Outward shift of the neighbours, maximum shift of a host atom and defect formation energy of point defects in crystals that contain zinc

This table summarises the outward shift of the neighbours, maximum shift of a host atom and defect formation energy of 11 point defects in crystals that contain zinc. The values are not measured but were calculated with PET-OMat-S in UPET 0.3.1.

| crystal | crystal structure | defect | mean outward shift of neighbours (Å) | max. shift of a host atom (Å) | defect formation energy (eV) |
|---|---|---|---|---|---|
| CdZnS2 | P3m1 | Zn vacancy, cell of 35 atoms | 0.0 | 0.229 | 3.774 |
| MgZn3Se2S2 | Amm2 | S vacancy, cell of 31 atoms | -0.2 | 0.640 | 3.632 |
| ZnHg2S3 | P3m1 | Hg vacancy (site 1 of 2), cell of 23 atoms | -0.1 | 0.157 | 2.282 |
| ZnCdSe2 | R3m | Se vacancy (next to 3 Cd and 1 Zn), +2% biaxial strain in the (0001) plane, cell of 27 atoms | -0.3 | 0.632 | 2.056 |
| ZnTe | I-4m2 | Zn vacancy, −1% biaxial strain in the (001) plane, cell of 31 atoms | -0.2 | 0.172 | 1.166 |
| ZnGeCl6 | – | Ge-on-Zn antisite, sheet, cell of 32 atoms | 0.2 | 0.181 | 1.066 |
| ZnCd3Te4 | P3m1 | Cd-on-Zn antisite, cell of 32 atoms | 0.1 | 0.141 | -0.096 |
| Zn2SeS | R3m | S-on-Se antisite, cell of 28 atoms | -0.1 | 0.087 | -0.242 |
| Mg2Zn3SeS4 | R3m | S-on-Se antisite, cell of 40 atoms | -0.1 | 0.106 | -0.461 |
| Zn2TeSe | P-4m2 | Se-on-Te antisite, cell of 32 atoms | -0.1 | 0.131 | -0.482 |
| MgZnCdO3 | Cm | Mg-on-Zn antisite, +1% biaxial strain in the (11-20) plane, cell of 24 atoms | 0.0 | 0.030 | -2.779 |

At the extremes of the table are the S vacancy in MgZn3Se2S2, whose maximum shift of a host atom of 0.640 Å is the largest maximum shift of a host atom listed, and the Mg-on-Zn antisite in MgZnCdO3, whose maximum shift of a host atom of 0.030 Å is the smallest maximum shift of a host atom. Crystals with a higher defect formation energy tend, on the whole, to have a larger maximum shift of a host atom as well. The Hg vacancy in ZnHg2S3 departs from this trend. Its defect formation energy is higher than that of the Ge-on-Zn antisite in ZnGeCl6 (2.282 eV against 1.066 eV), yet its maximum shift of a host atom is smaller (0.157 Å against 0.181 Å). Another such case is that of the S-on-Se antisite in Zn2SeS and the Se-on-Te antisite in Zn2TeSe. The defect formation energy of the S-on-Se antisite in Zn2SeS, -0.242 eV, is higher than that of the Se-on-Te antisite in Zn2TeSe, -0.482 eV, whereas the maximum shift of a host atom of the S-on-Se antisite in Zn2SeS (0.087 Å) is smaller than that of the Se-on-Te antisite in Zn2TeSe (0.131 Å).

All defects are taken to be neutral. Their energies are given for atoms exchanged with the pure elements.